Band gaps for a set of crystals that contain phosphorus

Using VASP 6.6.1 with HSE06, we calculated the band gaps of 8 crystals that contain phosphorus. Here are the numbers. All calculations start from structures relaxed with PBEsol. We list the mean atomic mass for reference. It is taken from the formula rather than computed.

| crystal | mean atomic mass (u) | band gap (eV) |
|---|---|---|
| Mg3BiAs2P (P-6m2) | 66 | 0.00 |
| GaBiAsP (Pmm2) | 96 | 0.00 |
| In4SbP3 (P-43m) | 84 | 0.70 |
| InP (wurtzite) | 73 | 1.54 |
| Ba2PCl (R-3m) | 85 | 1.82 |
| CsTlP2S6 (Imm2) | 59 | 2.71 |
| LiPN2 (I-42d) | 16 | 5.13 |
| LaYP2O8 (I-4m2) | 35 | 7.58 |

On the whole, the band gap goes down as the mean atomic mass goes up: where the mean atomic mass is higher, the band gap is mostly smaller. One exception is Ba2PCl compared with Mg3BiAs2P: Ba2PCl has the higher mean atomic mass of the two (85 u against 66 u), yet its band gap is larger (1.82 eV against 0.00 eV).